# Worked example: density of states near the Fermi level and defect formation energy of point defects in crystals that contain cobalt

Below are 13 point defects in crystals that contain cobalt. For each one the density of states near the Fermi level and defect formation energy were calculated with PBEsol, using VASP 6.6.1.

| crystal | crystal structure | defect | DOS within 0.4 eV of the Fermi level (states/eV per atom) | defect formation energy (eV) |
|---|---|---|---|---|
| LaCo2B2 | I4/mmm | O interstitial, cell of 26 atoms | 0.4 | -3.989 |
| La2CoCuO6 | R-3 | Co-on-Cu antisite, cell of 40 atoms | 0.6 | -1.021 |
| FeCo4Ni3 | P-4m2 | Ni-on-Fe antisite, cell of 32 atoms | 1.1 | 0.241 |
| CoNi2Si6 | P-3m1 | Ni-on-Si antisite (next to 1 Co and 3 Ni), cell of 36 atoms | 0.3 | 0.429 |
| CoTe2 | Pnnm | H interstitial, cell of 25 atoms | 0.7 | 0.837 |
| CoSi2 | fluorite | N interstitial, cell of 25 atoms | 0.3 | 1.424 |
| Fe4Co3Pd | Im-3m | Co vacancy, cell of 31 atoms | 0.9 | 1.672 |
| Fe4Co3Rh | P4/mmm | Co vacancy (site 3 of 3), cell of 31 atoms | 0.8 | 1.808 |
| Ti3Co3SiGe2 | P-6 | Co vacancy, cell of 26 atoms | 0.7 | 1.904 |
| Co2PdPtSi4 | Pm | Si-on-Pd antisite, cell of 32 atoms | 0.3 | 2.122 |
| Mn2GaCo4Si | R-3m | Mn-on-Si antisite, cell of 32 atoms | 0.5 | 2.172 |
| Li3FeCo2O6 | C2/m | O vacancy (next to 1 Co, 2 Fe and 3 Li), cell of 35 atoms | 0.3 | 3.197 |
| CaZrCo4Si4 | C2/m | Si vacancy (site 1 of 2), cell of 29 atoms | 0.7 | 3.879 |

On average, the density of states near the Fermi level is 0.8 states/eV per atom for the crystals that contain iron, of which there are 4. It is 0.5 states/eV per atom for the rest. Compare the defect formation energy with the density of states near the Fermi level. No clear pattern appears. The energies below are for neutral defects, with atoms exchanged with the pure elements.